### Calculated volumes per atom of crystals of two elements

Using SCAN calculations run in GPAW, the volumes per atom were determined for 15 crystals of two elements. The results are shown below. The mean atomic mass listed in the table is obtained from the formula, not from the calculations.

```
crystal             mean atomic mass (u)  volume per atom (Å³)
SnBi (rock salt)                     164                  31.0
NaPb3 (Cu3Au type)                   161                  28.6
TaTe4 (P4/mcc)                       138                  29.5
InRh (CsCl type)                     109                  16.4
PdMo3 (Cu3Au type)                    99                  15.2
MnRh (CsCl type)                      79                  13.8
NbGe3 (Pm-3n)                         78                  16.7
MgRh (CsCl type)                      64                  14.6
MgSe (zinc blende)                    52                  26.2
AlCo (CsCl type)                      43                  11.2
Li3In (Fm-3m)                         34                  18.1
TiAl3 (Pmmm)                          32                  16.1
AlN (wurtzite)                        20                  10.4
MgO (rock salt)                       20                   9.3
SiC (P6_3mc)                          20                  10.4
```

In these crystals, a larger volume per atom generally goes along with a higher mean atomic mass. The trend does not hold for every pair. For Li3In the volume per atom is 18.1 Å³, larger than the 13.8 Å³ of MnRh, but the mean atomic mass of Li3In is 34 u, which is lower than the 79 u found for MnRh. At 31.0 Å³, the volume per atom of SnBi is largest among these crystals, and at 9.3 Å³, that of MgO is smallest.